Calculated values: mean nearest-neighbour distance and density of crystals that contain zinc

We calculated the mean nearest-neighbour distance and density of 10 crystals that contain zinc with PET-MAD-S 1.6 in UPET. The table collects the results. The column of mean atomic mass comes from the formula, not from the calculations.

| crystal | mean nearest-neighbour distance (Å) | mean atomic mass (u) | density (g/cm³) |
|---|---|---|---|
| Mg2ZnCdS4 (Pm) | 2.403 | 44 | 3.3 |
| ZnCu2GeTe4 (Ama2) | 2.580 | 97 | 5.9 |
| MgZn7Te8 (Pm) | 2.652 | 94 | 5.4 |
| MgZn2Te3 (Cm) | 2.670 | 90 | 4.9 |
| ZnCdHg2S4 (Pm) | 2.446 | 88 | 6.1 |
| Zn2P2O7 (C2/m) | 1.619 | 28 | 4.3 |
| ScZn3 (P6_3/mmc) | 2.716 | 60 | 6.2 |
| ZnCd5Te6 (P31m) | 2.758 | 116 | 5.7 |
| MgZn7O8 (Fm-3m) | 2.124 | 38 | 6.6 |
| Zn2CdHg3O6 (P3m1) | 2.071 | 78 | 8.6 |

As a tendency, a higher mean atomic mass is found together with a larger mean nearest-neighbour distance. ScZn3 runs against this tendency: its mean nearest-neighbour distance is larger than that of ZnCu2GeTe4 (2.716 Å vs. 2.580 Å), but its mean atomic mass is lower (60 u vs. 97 u). The mean nearest-neighbour distance of Mg2ZnCdS4 (2.403 Å) is close to that of ZnCdHg2S4 (2.446 Å), whereas their mean atomic mass differs clearly, at 44 u and 88 u. Among these crystals, ZnCd5Te6 has the largest mean nearest-neighbour distance, at 2.758 Å, and Zn2P2O7 the smallest mean nearest-neighbour distance, at 1.619 Å.

These calculations do not show whether all of these crystals can be made, and some exist only on paper.